Calculated band gap on the k-point mesh, formation energy and volume per atom of crystals that contain iron

We calculated the band gap on the k-point mesh, formation energy and volume per atom of 11 crystals that contain iron with PBE+U in VASP 6.6.1. The results are collected in the table below. A gap below 0.1 eV counts as zero.

| crystal | gap on the k-point mesh (eV) | formation energy (eV/atom) | volume per atom (Å³) |
|---|---|---|---|
| Nb4Fe3O12F2 (R-3m) | 1.9 | -2.553 | 13.4 |
| Li4Fe3O6 (P1) | 1.9 | -1.861 | 10.6 |
| FeNi2As2O8 (Cmce) | 1.9 | -1.594 | 11.2 |
| Eu2TmFe6Sn5 (Immm) | 0.0 | -0.164 | 20.2 |
| KFe4F13 (I-4) | 3.3 | -2.555 | 12.0 |
| K3FeCo2F9 (P6_3/mmc) | 2.5 | -2.700 | 14.9 |
| TlFe5O8 (C2/m) | 0.8 | -1.503 | 12.1 |
| Li5FeNi4O10 (R-3m) | 0.0 | -1.594 | 8.8 |
| FeCo3Ge2O8 (C2/m) | 1.4 | -1.700 | 10.9 |
| Mg3AlFeO6 (R3m) | 2.2 | -2.795 | 11.1 |
| K3Mn2FeF9 (P6_3/mmc) | 3.1 | -2.933 | 15.8 |

Of all crystals in the table, Eu2TmFe6Sn5 has the largest volume per atom and Li5FeNi4O10 the smallest. In this table, the volume per atom and the band gap on the k-point mesh show no clear relation.